This entry covers 11 crystals that contain sodium. Their Debye temperature, elastic constant C13 and longitudinal speed of sound come from SevenNet-0 calculations run in SevenNet.

| crystal | elastic Debye temperature (K) | C13 (GPa) | longitudinal speed of sound (km/s) |
|---|---|---|---|
| NaCuHg (P-6m2) | 140 | 16.2 | 2.237 |
| Na6BiSb (P-6m2) | 148 | 9.3 | 2.822 |
| NaBiTe2 (R-3m) | 152 | 19.2 | 2.703 |
| NaPd4Sb2 (R-3m) | 155 | 34.8 | 3.130 |
| NaAuC2N2 (R-3) | 180 | 22.0 | 2.895 |
| KNaSb2O6 (R3) | 328 | 4.8 | 4.125 |
| Na8HfO6 (R-3) | 375 | 40.3 | 5.028 |
| Na2TaNbO6 (R3) | 436 | 69.3 | 5.677 |
| Na2CrCoO4 (P-3m1) | 449 | 36.6 | 5.592 |
| NaLaHf2O6 (P4/mmm) | 454 | 109.0 | 6.127 |
| KNaTa2O6 (P4/mmm) | 564 | 78.0 | 7.034 |

A higher elastic constant C13 tends to come with a higher longitudinal speed of sound in this table. NaBiTe2 and KNaSb2O6 go against this: NaBiTe2 has an elastic constant C13 of 19.2 GPa and KNaSb2O6 one of 4.8 GPa, but the longitudinal speed of sound is 2.703 km/s for NaBiTe2 and 4.125 km/s for KNaSb2O6, so that of NaBiTe2 is lower.